**Calculated substitution energy and change in volume per atom for point defects in crystals that contain nitrogen**

Here 12 point defects in crystals that contain nitrogen appear with their substitution energy and change in volume per atom, each computed with PET-MAD-S 1.6 using UPET.

\begin{tabular}{lrrrr}
\hline
crystal & crystal structure & defect & substitution energy (eV) & change in volume (\%) \\
\hline
In2PN & P3m1 & Zn-doped, cell of 36 atoms & 0.88 & -1.303 \\
HfTi3N4 & R-3m & Zr-doped, cell of 32 atoms & 0.33 & 1.774 \\
Ti2AlN & P6\_3/mmc & Nb-doped, cell of 32 atoms & 0.87 & 0.520 \\
InN & wurtzite & Cl-doped, cell of 36 atoms & -0.36 & 3.156 \\
NbN & NiAs type & Ta-doped, cell of 36 atoms & 0.09 & -0.095 \\
Ta2W2CN3 & Cmm2 & Nb-doped, cell of 32 atoms & -2.11 & 0.399 \\
TiMoN2 & P-3m1 & B-doped, cell of 36 atoms & 2.14 & 1.094 \\
Al2PN & R-3m & C-doped, cell of 28 atoms & 1.24 & -0.007 \\
ZnSiN2 & R3m & Ga-doped, cell of 28 atoms & 1.25 & 1.166 \\
TaNbCN & P3m1 & P-doped, cell of 36 atoms & 0.30 & 2.156 \\
TaNb2N3 & P-6m2 & V-doped, +1.5\% biaxial strain in the (0001) plane, cell of 24 atoms & 0.34 & -0.696 \\
Sc3GaInN5 & Cm & Zr-doped, cell of 30 atoms & 0.13 & 0.993 \\
\hline
\end{tabular}

Sorting by the substitution energy leaves the change in volume per atom without any clear pattern. The 3 crystals that contain tantalum have a mean substitution energy of −0.49 eV, the others one of 0.73 eV. Nearly equal substitution energies, 0.88 eV for Zn-doped In2PN and 0.87 eV for Nb-doped Ti2AlN, come with changes in volume per atom that differ clearly, −1.303 % and 0.520 %. The substitution energy ranges from −2.11 eV for Nb-doped Ta2W2CN3 to 2.14 eV for B-doped TiMoN2. All defects here are neutral. Their energies assume that atoms are exchanged with the pure elements.